Minimum optical phonon frequency, Poisson's ratio, transverse speed of sound and minimum direct gap across a set of crystals of space group P-4m2

For 7 crystals of space group P-4m2, the table gives the minimum optical phonon frequency, Poisson's ratio, transverse speed of sound and minimum direct gap obtained from LDA calculations in SIESTA.

```json
[
  {"crystal": "B2PN", "min. optical phonon at Γ (cm⁻¹)": 408, "Poisson's ratio": 0.1422, "transverse speed of sound (km/s)": 8.3, "minimum direct gap (eV)": 0.4},
  {"crystal": "Al2SbAs", "min. optical phonon at Γ (cm⁻¹)": 77, "Poisson's ratio": 0.2689, "transverse speed of sound (km/s)": 2.9, "minimum direct gap (eV)": 0.7},
  {"crystal": "Al2BiAs", "min. optical phonon at Γ (cm⁻¹)": 61, "Poisson's ratio": 0.2736, "transverse speed of sound (km/s)": 2.4, "minimum direct gap (eV)": 0.2},
  {"crystal": "GaAlP2", "min. optical phonon at Γ (cm⁻¹)": 117, "Poisson's ratio": 0.2583, "transverse speed of sound (km/s)": 3.9, "minimum direct gap (eV)": 1.5},
  {"crystal": "GePbC2", "min. optical phonon at Γ (cm⁻¹)": 134, "Poisson's ratio": 0.2117, "transverse speed of sound (km/s)": 3.3, "minimum direct gap (eV)": 0.7},
  {"crystal": "GaAlSb2", "min. optical phonon at Γ (cm⁻¹)": 58, "Poisson's ratio": 0.2613, "transverse speed of sound (km/s)": 2.5, "minimum direct gap (eV)": 0.6},
  {"crystal": "LiIn3P2Te2", "min. optical phonon at Γ (cm⁻¹)": 31, "Poisson's ratio": 0.3369, "transverse speed of sound (km/s)": 1.8, "minimum direct gap (eV)": 0.8}
]
```

In general, a higher transverse speed of sound goes with a lower Poisson's ratio in this table. Compare Al2SbAs and GaAlSb2. Although the transverse speed of sound of Al2SbAs is higher (2.9 km/s against 2.5 km/s), its Poisson's ratio (0.2689) is higher than the 0.2613 of GaAlSb2. At 0.3369, the Poisson's ratio of LiIn3P2Te2 is the highest in the set. That of B2PN, 0.1422, is the lowest.